### Degree of spin polarisation near the Fermi level, maximum atomic spin moment and Fermi velocity of crystals with the rock-salt structure

This page collects calculated degree of spin polarisation near the Fermi level, maximum atomic spin moment and Fermi velocity for 6 crystals with the rock-salt structure. The calculations used PBE in PySCF.

\begin{tabular}{lrrr}
\hline
crystal & degree of spin polarisation (\%) & max. spin moment of an atom (μB) & mean Fermi velocity (×10⁵ m/s) \\
\hline
TbO & 18 & 6.199 & 8.59 \\
NdS & 81 & 3.602 & 1.88 \\
ErSb & 94 & 2.706 & 0.65 \\
ErAs & 96 & 2.686 & 0.56 \\
TmN & 99 & 1.816 & 0.95 \\
PrP & 98 & 2.277 & 0.28 \\
\hline
\end{tabular}

The degree of spin polarisation near the Fermi level and the maximum atomic spin moment put the crystals in opposite orders, without exception. The highest degree of spin polarisation near the Fermi level in the table belongs to TmN, at 99 %. The lowest belongs to TbO, at 18 %.